### Crystals that contain mercury: calculated effective electron mass, effective hole mass and band gap

For 9 crystals that contain mercury, the effective electron mass, effective hole mass and band gap listed in the table are results of calculations carried out with VASP 6.6.1 at the LAK level. The structures had been optimised beforehand with r2SCAN, a different method from that of the present calculations. Unlike the other entries, the mean atomic mass is taken from the formula rather than from the calculations.

```
crystal,mean atomic mass (u),electron mass (mₑ),hole mass (mₑ),band gap (eV)
CdHg3Pb2Te4Se2 (Cm),149.7,0.25,0.57,0.9
Cd3HgPb2Te4Se2 (Cm),135.0,0.29,0.56,1.3
Zn2Cd3HgTe6 (Cm),119.5,0.09,0.23,0.9
Zn4HgTe5 (I-4),110.0,0.10,0.21,1.4
Zn2Cd3HgSe6 (Cm),95.2,0.11,0.30,1.1
Mg4HgTe5 (I-4),93.6,0.23,0.42,2.3
Be4HgTe5 (I-4),87.5,1.34,0.30,2.2
AgHgAsS3 (Cc),79.9,0.65,1.05,1.7
Zn2Cd3HgS6 (Cm),71.7,0.18,0.47,1.7
```

The largest effective electron mass in the set belongs to Be4HgTe5 (1.34 mₑ), and the smallest to Zn2Cd3HgTe6 (0.09 mₑ). In most of these crystals a larger effective hole mass is matched by a larger effective electron mass, although this holds as a tendency rather than a rule. One pair that goes against it is CdHg3Pb2Te4Se2 and Be4HgTe5. Although CdHg3Pb2Te4Se2 has the larger effective hole mass, 0.57 mₑ compared with 0.30 mₑ, its effective electron mass of 0.25 mₑ is smaller than the 1.34 mₑ of Be4HgTe5.